Using FLEUR MaX-R8.1 with PW91, the band gaps of 13 crystals of space group P3m1 were calculated, and they are listed in the following table. The crystal structures had been relaxed with PBE before these calculations. The mean atomic mass was not calculated with the method above. It follows from the chemical formula.

| crystal | mean atomic mass (u) | band gap (eV) |
|---|---|---|
| LuYO3 | 62 | 4.2 |
| Mg2ZnS3 | 35 | 2.5 |
| MgCd2SeS2 | 65 | 1.4 |
| GaInP2 | 62 | 0.5 |
| HfTiCN | 63 | 0.0 |
| Co3Ir2Ru | 110 | 0.0 |
| SiC2 | 17 | 1.3 |
| AlSb2AsP2 | 68 | 0.3 |
| BeCd2SeS2 | 63 | 1.5 |
| GaInSb2 | 107 | 0.0 |
| TaNbCN | 75 | 0.0 |
| K2Pb2SbP | 108 | 0.3 |
| GaInAs2 | 84 | 0.0 |

A similar mean atomic mass does not mean a similar band gap here: LuYO3 and HfTiCN have 62 u and 63 u, but 4.2 eV and 0.0 eV. Crystals with a higher mean atomic mass mostly have a smaller band gap. The tendency does not hold for K2Pb2SbP and HfTiCN. Although the mean atomic mass of K2Pb2SbP is higher (108 u against 63 u), its band gap is larger (0.3 eV against 0.0 eV). The 3 crystals that contain sulfur have a mean band gap of 1.8 eV, while the others have one of 0.7 eV.

With PW91, calculated band gaps usually fall below the measured values.